## A table of Fermi velocity and density of states near the Fermi level for crystals of two elements

For 10 crystals of two elements I computed the Fermi velocity and density of states near the Fermi level with rSCAN in GPAW 26.7.0. The table gives the results. The geometries used here had been relaxed with PBE in advance. I list the mean atomic mass for reference. It comes from the formula, not from the calculations.

\begin{tabular}{lrrrr}
\hline
crystal & structure & mean atomic mass (u) & mean Fermi velocity (×10⁵ m/s) & DOS within 0.2 eV of the Fermi level (states/eV per atom) \\
\hline
CuPt & P4/mmm & 129.31 & 4.598 & 0.772 \\
SnPb & I-4m2 & 162.95 & 12.238 & 0.534 \\
Al2Pt & antifluorite & 83.01 & 10.371 & 0.378 \\
InSb & WC type & 118.29 & 11.289 & 0.495 \\
MnIr & P4/mmm & 123.58 & 5.081 & 0.757 \\
Ca3Mg & Fm-3m & 36.13 & 3.591 & 1.074 \\
SnSb & WC type & 120.23 & 12.152 & 0.501 \\
AlGa & R-3m & 48.35 & 14.680 & 0.391 \\
TaGe & zinc blende & 126.79 & 4.202 & 0.709 \\
TiCu & WC type & 55.71 & 2.883 & 1.118 \\
\hline
\end{tabular}

Of all entries, TiCu shows the highest density of states near the Fermi level, at 1.118 states/eV per atom, while the lowest density of states near the Fermi level belongs to Al2Pt, at 0.378 states/eV per atom. Crystals with a higher density of states near the Fermi level mostly have a lower Fermi velocity. This does not hold for SnPb and Al2Pt. With 0.534 states/eV per atom against 0.378 states/eV per atom, SnPb has the higher density of states near the Fermi level, yet its Fermi velocity is higher: 12.238 ×10⁵ m/s against 10.371 ×10⁵ m/s.